Here 12 crystals of space group P-6m2 appear with their minimum optical phonon frequency and bulk modulus, each computed with PET-OMAD-S using UPET.

| crystal | min. optical phonon at Γ (cm⁻¹) | bulk modulus (GPa) |
|---|---|---|
| Li5Hg | 47.13 | 18.31 |
| LuMg6Sc | 75.53 | 42.71 |
| KIn6Cu4 | 46.72 | 55.53 |
| SiSn | 44.89 | 57.05 |
| Al2CuPt | 87.09 | 124.90 |
| Ti4AlInC2 | 75.37 | 129.83 |
| Y5GaN6 | 88.00 | 133.01 |
| Nb2SiC | 159.05 | 196.13 |
| Mo2AsN | 162.84 | 254.06 |
| ZrHfNb2N4 | 98.18 | 262.42 |
| TiNb2N3 | 155.33 | 282.38 |
| TaNb4CN4 | 88.41 | 293.12 |

In most pairs of crystals, the one with the higher bulk modulus also has the higher minimum optical phonon frequency. Compare TaNb4CN4 with Nb2SiC: TaNb4CN4 has the higher bulk modulus (293.12 GPa versus 196.13 GPa) but the lower minimum optical phonon frequency (88.41 cm⁻¹ versus 159.05 cm⁻¹). Mo2AsN has the highest minimum optical phonon frequency in the table, 162.84 cm⁻¹, and SiSn the lowest, 44.89 cm⁻¹.